## Band gap, ionisation energy and electron affinity of films that contain sulfur

This exercise uses 13 films that contain sulfur. Their band gap, ionisation energy and electron affinity come from calculations with HSE06 in VASP. All structures were first relaxed. This was done with PBE.

```
crystal          crystal structure                     film  band gap (eV)  ionisation energy (eV)  electron affinity (eV)
Ba2S3(110)                  I4_1md                    6.5 Å           2.70                    4.58                    1.88
NaScTeS(11-20)                 R3m                    6.0 Å           1.91                    5.10                    3.19
Pb2SeS(11-20)                 R-3m                    8.6 Å           1.89                    5.11                    3.23
Mg5Te2S3(100)                I-4m2                    4.3 Å           2.63                    5.42                    2.79
Hg3TeSeS(11-20)               P3m1                    4.5 Å           1.94                    5.86                    3.92
Hg2SeS(10-10)               P6_3mc                    3.8 Å           1.32                    5.92                    4.60
CuInS2(110)                  I-42d                    5.9 Å           1.98                    5.96                    3.98
LiScS2(11-20)                 R-3m                    7.4 Å           3.09                    6.08                    3.00
CdHgSeS(11-20)                 R3m                    8.6 Å           1.82                    6.23                    4.41
Si7Te2S12(110)                   –  14 Å, Te at the surface           2.50                    6.39                    3.89
ScAgS2(11-20)                  R3m                    3.8 Å           3.09                    6.49                    3.39
TiSnS4(110)                   Imma                    7.6 Å           1.40                    6.73                    5.33
In2S3(0001)                   R-3c                   11.9 Å           1.74                    7.40                    5.66
```

The electron affinity and the ionisation energy mostly rise together. A crystal with a larger electron affinity usually has a higher ionisation energy. Not every pair follows the trend. Take Hg2SeS(10-10) and ScAgS2(11-20), with an electron affinity of 4.60 eV and 3.39 eV. The ionisation energy values are 5.92 eV and 6.49 eV. So the ionisation energy of Hg2SeS(10-10) is lower, against the trend. The ionisation energy ranges from 4.58 eV for Ba2S3(110) to 7.40 eV for In2S3(0001).